# Crystals of space group I4_1/amd compared by volume per atom and minimum direct gap

Each row is one of 9 crystals of space group I4_1/amd, with its calculated volume per atom and minimum direct gap. The method was PBEsol, and the program was VASP.

| crystal | volume per atom (Å³) | minimum direct gap (eV) |
|---|---|---|
| MgZnO2 | 9.55 | 3.1 |
| YAlN2 | 11.71 | 1.0 |
| LiTlO2 | 11.92 | 1.4 |
| YGaN2 | 12.26 | 1.5 |
| YInN2 | 13.51 | 1.4 |
| CeO2 | 17.67 | 1.7 |
| BaAg2O2 | 18.23 | 1.8 |
| NaBiS2 | 22.93 | 0.9 |
| AgCl | 23.46 | 2.1 |

No clear link between volume per atom and minimum direct gap appears here. The 4 crystals that contain oxygen have a mean minimum direct gap of 2.0 eV. The others average 1.4 eV.